Surface energy, band gap and mean nearest-neighbour distance in films with (11-20) faces

For 14 films with (11-20) faces, the surface energy, band gap and mean nearest-neighbour distance were calculated with PBEsol using the unnamed plane-wave code, and the results are collected in the following table.

| crystal | crystal structure | film | surface energy (J/m²) | band gap (eV) | mean nearest-neighbour distance (Å) |
|---|---|---|---|---|---|
| Al2SbP(11-20) | R3m | 6.2 Å | 0.7 | 0.0 | 2.43 |
| InAlN2(11-20) | R-3m | 7.7 Å | 2.1 | 0.0 | 2.05 |
| Ce2AsN(11-20) | R-3m | 3.8 Å | 1.1 | 0.0 | 2.37 |
| In2Ni2Au(11-20) | P3m1 | 6.4 Å | 1.2 | 0.0 | 2.55 |
| ZrHf5(11-20) | P-6m2 | 4.7 Å | 2.0 | 0.0 | 2.95 |
| Al6NiPt3(11-20) | P3m1 | 4.2 Å | 1.7 | 0.0 | 2.49 |
| BaRu2O6(11-20) | P-31m | 10.6 Å | 0.7 | 0.0 | 1.95 |
| RuMo(11-20) | WC type | 6.9 Å | 3.1 | 0.0 | 2.58 |
| Ga3In2As5(11-20) | R3m | 6.2 Å | 0.6 | 0.3 | 2.48 |
| AlGa2SbAs2(11-20) | P3m1 | 10.3 Å | 0.6 | 0.5 | 2.47 |
| CdHg4S5(11-20) | R3m | 6.2 Å | 0.3 | 1.0 | 2.48 |
| CdPbTe2(11-20) | R-3m | 4.5 Å | 0.2 | 1.0 | 2.83 |
| ZnHgTeSe(11-20) | R3m | 4.3 Å | 0.2 | 1.6 | 2.48 |
| HfCdO3(11-20) | R3c | 8.3 Å | 1.3 | 2.2 | 2.04 |

Of all the entries, BaRu2O6(11-20) shows the smallest mean nearest-neighbour distance and ZrHf5(11-20) the largest, with values of 1.95 Å and 2.95 Å respectively. In this table, the mean nearest-neighbour distance and the band gap show no clear relation to each other. A similar mean nearest-neighbour distance does not guarantee a similar band gap. For Al6NiPt3(11-20) the two values are 2.49 Å and 0.0 eV, and for ZnHgTeSe(11-20) they are 2.48 Å and 1.6 eV.